# Crystals that contain zirconium: calculated band gaps

The band gaps in this table belong to 6 crystals that contain zirconium and result from calculations with PBE0 in Quantum ESPRESSO. The crystal structures were relaxed with PBEsol before these calculations. The column with the mean atomic mass follows from the formula and does not depend on the calculations.

\begin{tabular}{lrrr}
\hline
crystal & structure & band gap (eV) & mean atomic mass (u) \\
\hline
BaSrZrTiO6 & F-43m & 4.73 & 46 \\
SrZrO3 & I4/mcm & 6.03 & 45 \\
Ba2ZrTiO6 & Fm-3m & 4.69 & 51 \\
ZrO2 & fluorite & 5.80 & 41 \\
ZrSiC2 & P6\_3mc & 2.16 & 36 \\
BaZrO3 & cubic perovskite & 5.46 & 55 \\
\hline
\end{tabular}

Of all entries, SrZrO3 shows the largest band gap (6.03 eV) and ZrSiC2 the smallest (2.16 eV). In this table the band gap does not follow the mean atomic mass in any clear way.